## Computed volume per atom, maximum atomic spin moment and formation energy of crystals that contain lithium

The following values are calculated, not measured: volume per atom, maximum atomic spin moment and formation energy for 17 crystals that contain lithium, obtained with PBE+U in VASP 6.6.1.

```
crystal              volume per atom (Å³)  max. spin moment of an atom (μB)  formation energy (eV/atom)
CsLi3Gd2Te5 (Cmcm)                  32.39                              6.88                      -1.460
Li2EuNb2O7 (Cmcm)                   12.22                              6.61                      -3.018
K3LiMn2F8 (P-3m1)                   16.70                              4.61                      -2.930
Li2ZnFeF7 (Ima2)                    12.74                              4.43                      -2.820
Li6Fe5CoO12 (C2/m)                   9.30                              4.28                      -1.885
Li2Hf2MnF14 (C2/m)                  13.58                              3.34                      -3.460
LiCr3Ag4O8 (R-3m)                   11.67                              2.98                      -1.370
LiCrCdF6 (P-31c)                    12.61                              2.91                      -2.928
LiV2P2O8 (P2_1)                     11.42                              2.67                      -2.667
LiCoRe2O8 (C2/c)                    11.61                              2.31                      -1.971
Li6V2CrF18 (C2/m)                   11.00                              2.00                      -3.073
LiVPbF6 (P-31c)                     14.61                              1.89                      -3.071
LiNiCu2F7 (C2/c)                    12.29                              1.83                      -2.118
Li5Ni3As4O16 (Pm)                   10.95                              1.79                      -1.838
Li5NiOF5 (P4/mmm)                    8.62                              1.76                      -2.837
Li4Ni3O3F4 (I4/mmm)                  8.90                              1.75                      -2.331
Li4Co3NiO8 (R-3m)                    8.30                              1.48                      -1.711
```

There is a general tendency for the maximum atomic spin moment to be larger in crystals whose volume per atom is larger, with some departures. This does not hold for LiVPbF6 and Li6Fe5CoO12. Although the volume per atom of LiVPbF6 is larger (14.61 Å³ compared with 9.30 Å³), its maximum atomic spin moment is smaller (1.89 μB compared with 4.28 μB). At the upper end of the volume per atom values is CsLi3Gd2Te5 with 32.39 Å³. At the lower end is Li4Co3NiO8 with 8.30 Å³.